Using SevenNet 0.13.0, we computed the distance to the site's neighbours and change in volume per atom of 8 point defects in crystals that contain copper at the SevenNet-0 level. The results are listed in the table.

| crystal | crystal structure | defect | mean distance to neighbours (Å) | change in volume (%) |
|---|---|---|---|---|
| Al4CuRh | I422 | Mn-doped, cell of 24 atoms | 2.5543 | 0.15 |
| CoCuGe2 | Pmn2_1 | 25% Pd | 2.7114 | 4.16 |
| CuPN2 | I-42d | Sn-doped, cell of 40 atoms | 2.0456 | 3.92 |
| ZrAlCu | Imma | 25% Hf | 3.0610 | −0.56 |
| InCu3O2 | R-3m | Cl-doped, cell of 24 atoms | 2.4889 | 6.56 |
| Cu5AuSn6 | P-3m1 | 5.56% Sb | 2.7876 | 0.12 |
| AlGaCu2S4 | I-4 | Cd-doped, cell of 32 atoms | 2.5072 | 1.90 |
| MgCu2 | R-3m | Cd-doped, −1.5% biaxial strain in the (111) plane, cell of 24 atoms | 2.9338 | 0.29 |

Of all entries, the change in volume per atom is largest for Cl-doped InCu3O2, at 6.56 %, and smallest for ZrAlCu with 25% Hf, at −0.56 %. The distance to the site's neighbours and the change in volume per atom are inversely correlated: where the distance to the site's neighbours is larger, the change in volume per atom is usually smaller. For CoCuGe2 with 25% Pd and Cd-doped AlGaCu2S4 the trend is reversed: CoCuGe2 with 25% Pd has the larger distance to the site's neighbours of the two (2.7114 Å against 2.5072 Å), while its change in volume per atom is larger (4.16 % against 1.90 %). The distance to the site's neighbours of Cl-doped InCu3O2 (2.4889 Å) is close to that of Cd-doped AlGaCu2S4 (2.5072 Å), while the change in volume per atom of Cl-doped InCu3O2 (6.56 %) departs clearly from that of Cd-doped AlGaCu2S4 (1.90 %). A mean change in volume per atom of 0.50 % is found for the 3 crystals that contain aluminium, and one of 3.01 % for all others.